# A computational survey of minimum direct gap and lattice parameter a in crystals of space group P6_3mc

Calculated values of the minimum direct gap and lattice parameter a are presented for 9 crystals of space group P6_3mc. The calculations were carried out with Quantum ESPRESSO 7.5 at the PBE+D3(BJ) level.

\begin{tabular}{lrr}
\hline
crystal & minimum direct gap (eV) & a (Å) \\
\hline
GaN & 1.3 & 3.14 \\
GeC & 3.2 & 3.23 \\
GaInS2 & 1.0 & 3.72 \\
SnSeS & 0.9 & 3.75 \\
BiTeF & 1.4 & 4.15 \\
BiTeCl & 1.2 & 4.24 \\
ZnPbTe2 & 0.9 & 4.33 \\
HgPbTeSe & 0.6 & 4.40 \\
In2SbI & 0.9 & 4.60 \\
\hline
\end{tabular}

A larger minimum direct gap is, for the most part, accompanied by a smaller lattice parameter a. Comparing BiTeF with GaInS2 illustrates a departure from the trend. With a minimum direct gap of 1.4 eV against 1.0 eV, BiTeF might be expected to follow the pattern, yet its lattice parameter a of 4.15 Å is larger than the 3.72 Å found for GaInS2.